For 10 crystals of space group P3m1 that contain arsenic, the minimum direct gap, density and minimum optical phonon frequency were computed at the PBEsol level with the unnamed plane-wave code. The values are given in the table. The mean atomic mass was not a result of the calculations but followed from the chemical formula.

```
crystal     minimum direct gap (eV)  density (g/cm³)  min. optical phonon at Γ (cm⁻¹)  mean atomic mass (u)
Al6AsP5                         2.1              2.6                             55.0                    33
ScAlAsN                         1.6              3.8                            134.6                    40
Al5GaAs3P3                      1.5              3.4                             48.1                    44
Al6SbAs3P2                      0.5              3.4                             39.3                    48
Al2GaAs3                        1.1              4.2                             58.4                    58
Al2InAs3                        0.8              4.4                             46.6                    66
Al3Sb2As                        0.3              4.1                             32.7                    67
Al2GaSb2As                      0.2              4.6                             42.1                    74
In4AsP3                         0.3              5.0                             37.7                    78
In3AsP2                         0.1              5.1                             41.7                    80
```

The calculations placed ScAlAsN at the top of the range in minimum optical phonon frequency, with 134.6 cm⁻¹, and Al3Sb2As at the bottom, with 32.7 cm⁻¹. The data showed a general tendency for the minimum direct gap to be larger where the minimum optical phonon frequency was higher. The comparison of In3AsP2 with Al3Sb2As ran counter to this: a minimum optical phonon frequency of 41.7 cm⁻¹ against 32.7 cm⁻¹ came with a minimum direct gap of 0.1 eV against 0.3 eV, so the minimum direct gap of In3AsP2 was smaller. A second deviation was observed for Al2GaSb2As, whose minimum optical phonon frequency of 42.1 cm⁻¹ exceeded the 39.3 cm⁻¹ of Al6SbAs3P2, and whose minimum direct gap of 0.2 eV was nonetheless smaller than that of Al6SbAs3P2 (0.5 eV).